The change in volume per atom, distance to the site's neighbours and substitution energy of 13 mercury-doped crystals were calculated with PBEsol in VASP, and the results are collected in the following table.

<table>
<tr><th>crystal</th><th>crystal structure</th><th>defect</th><th>change in volume (%)</th><th>mean distance to neighbours (Å)</th><th>substitution energy (eV)</th></tr>
<tr><td>Ag2O</td><td>CdI2 type</td><td>Hg-doped, cell of 27 atoms</td><td>1.1</td><td>2.331</td><td>−0.49</td></tr>
<tr><td>Zn2Al3</td><td>Immm</td><td>Hg-doped, cell of 35 atoms</td><td>1.5</td><td>2.881</td><td>0.35</td></tr>
<tr><td>AgBr</td><td>rock salt</td><td>Hg-doped, cell of 32 atoms</td><td>1.4</td><td>2.989</td><td>0.40</td></tr>
<tr><td>AlBSb2</td><td>R3m</td><td>Hg-doped, cell of 28 atoms</td><td>0.1</td><td>2.687</td><td>0.55</td></tr>
<tr><td>BeAuSb</td><td>P6_3mc</td><td>Hg-doped, cell of 24 atoms</td><td>1.1</td><td>2.757</td><td>1.02</td></tr>
<tr><td>GaCuSe2</td><td>I-42d</td><td>Hg-doped, cell of 32 atoms</td><td>3.4</td><td>2.645</td><td>1.30</td></tr>
<tr><td>GaAlAs2</td><td>P3m1</td><td>Hg-doped, cell of 36 atoms</td><td>1.0</td><td>2.598</td><td>1.44</td></tr>
<tr><td>AlIn5N6</td><td>Cm</td><td>Hg-doped, cell of 36 atoms</td><td>0.4</td><td>2.283</td><td>3.25</td></tr>
<tr><td>ScAl2InN4</td><td>R3m</td><td>Hg-doped, cell of 32 atoms</td><td>0.9</td><td>2.364</td><td>3.38</td></tr>
<tr><td>GaInO3</td><td>R32</td><td>Hg-doped, cell of 40 atoms</td><td>2.5</td><td>2.274</td><td>5.49</td></tr>
<tr><td>Ga2InCuO4</td><td>P-6m2</td><td>Hg-doped, cell of 32 atoms</td><td>4.0</td><td>2.234</td><td>5.67</td></tr>
<tr><td>ScAlGaN3</td><td>I4mm</td><td>Hg-doped, −2% biaxial strain in the (001) plane, cell of 30 atoms</td><td>4.2</td><td>2.331</td><td>6.82</td></tr>
<tr><td>Sc3AlN4</td><td>R-3m</td><td>Hg-doped, cell of 32 atoms</td><td>3.3</td><td>2.299</td><td>6.83</td></tr>
</table>

The substitution energy ranges from −0.49 eV for Hg-doped Ag2O up to 6.83 eV for Hg-doped Sc3AlN4. Broadly speaking, the crystals with a higher substitution energy are those with a smaller distance to the site's neighbours, though the link is a tendency rather than a rule.

Hg-doped BeAuSb and Hg-doped Ag2O go against this tendency. Hg-doped BeAuSb has the higher substitution energy (1.02 eV against −0.49 eV), yet its distance to the site's neighbours is larger: 2.757 Å against 2.331 Å. We find another departure from the pattern in Hg-doped ScAlGaN3 and Hg-doped AlIn5N6. With 6.82 eV, the substitution energy of Hg-doped ScAlGaN3 is higher than the 3.25 eV of Hg-doped AlIn5N6, and yet the distance to the site's neighbours of Hg-doped ScAlGaN3, 2.331 Å, is larger than that of Hg-doped AlIn5N6, 2.283 Å. Averaging the substitution energy over the 3 crystals that contain scandium gives 5.68 eV, compared with 1.90 eV for the rest. In what follows the defects are neutral, and the energies assume that atoms are exchanged with the pure elements.